## Minimum direct gap and ionisation energy of films that contain chlorine

Listed below are the minimum direct gap and ionisation energy of 13 films that contain chlorine. All values were obtained from HSE06 calculations in VASP. Atomic positions and cell parameters were taken from earlier relaxations with PBEsol.

| crystal | crystal structure | film | minimum direct gap (eV) | ionisation energy (eV) |
|---|---|---|---|---|
| Mg2AsCl(11-20) | R3m | 10.9 Å | 1.44 | 4.916 |
| Cu2Ag3Cl5(110) | – | 10 Å, Cu at the surface | 2.18 | 6.869 |
| AgCl(110) | rock salt | 15.4 Å | 2.46 | 6.491 |
| CuAgCl2(001) | – | 11 Å, Cu at the surface | 2.90 | 6.512 |
| CuCl(110) | zinc blende | 7.5 Å | 3.07 | 6.468 |
| Mg3ClF5(110) | – | 10 Å, Cl at the surface | 4.21 | 7.372 |
| PbCl2(110) | fluorite | 12.2 Å | 4.37 | 7.244 |
| Rb2CaH3Cl(001) | – | 15 Å, Cl at the surface | 5.04 | 5.899 |
| CsCl(110) | rock salt | 14.6 Å | 5.43 | 6.454 |
| Sr2Cl3F(010) | – | 13 Å, F at the surface | 6.31 | 7.497 |
| CsHClF(010) | Ima2 | 6.9 Å | 6.42 | 7.767 |
| Li2BrCl(11-20) | P3m1 | 8.0 Å | 6.53 | 8.127 |
| NaLiCl2(110) | P4/mmm | 5.4 Å | 6.64 | 7.911 |

For most pairs of crystals in the table, the one with the higher ionisation energy also has the larger minimum direct gap. Although the ionisation energy of Cu2Ag3Cl5(110) (6.869 eV) is higher than that of Rb2CaH3Cl(001) (5.899 eV), the minimum direct gap of Cu2Ag3Cl5(110) (2.18 eV) is smaller than that of Rb2CaH3Cl(001) (5.04 eV). The mean minimum direct gap is 2.51 eV over the 3 entries that contain silver and 4.95 eV over all other entries.